We calculated the phonon-limited resistivity at 300 K and density of 11 crystals of space group Cmcm with PBEsol, using the unnamed plane-wave code, and collect the results here.

| crystal | resistivity from phonons at 300 K (μΩ cm) | density (g/cm³) |
|---|---|---|
| Ag2Au | 2.9 | 13.6 |
| Cu2Pt | 3.5 | 14.0 |
| AlAg2 | 6.3 | 8.4 |
| TaB | 8.6 | 14.3 |
| V3Ru | 9.7 | 8.2 |
| NiB | 10.2 | 7.4 |
| Ta3Ru | 11.7 | 16.3 |
| TiB | 14.5 | 4.7 |
| ScSi2 | 14.5 | 3.5 |
| ZrSi2 | 15.7 | 5.0 |
| CaSi | 32.3 | 2.5 |

The density spans from 2.5 g/cm³ for CaSi to 16.3 g/cm³ for Ta3Ru. As a rule, the phonon-limited resistivity at 300 K is lower where the density is higher, with some exceptions.

One exception is Ta3Ru, with a density of 16.3 g/cm³ and a phonon-limited resistivity at 300 K of 11.7 μΩ cm, compared with AlAg2, with a density of 8.4 g/cm³ and a phonon-limited resistivity at 300 K of 6.3 μΩ cm. Its density is higher, but its phonon-limited resistivity at 300 K is higher. A second exception is TaB against Ag2Au: TaB has the higher density (14.3 g/cm³ against 13.6 g/cm³), yet its phonon-limited resistivity at 300 K of 8.6 μΩ cm is higher than the 2.9 μΩ cm of Ag2Au.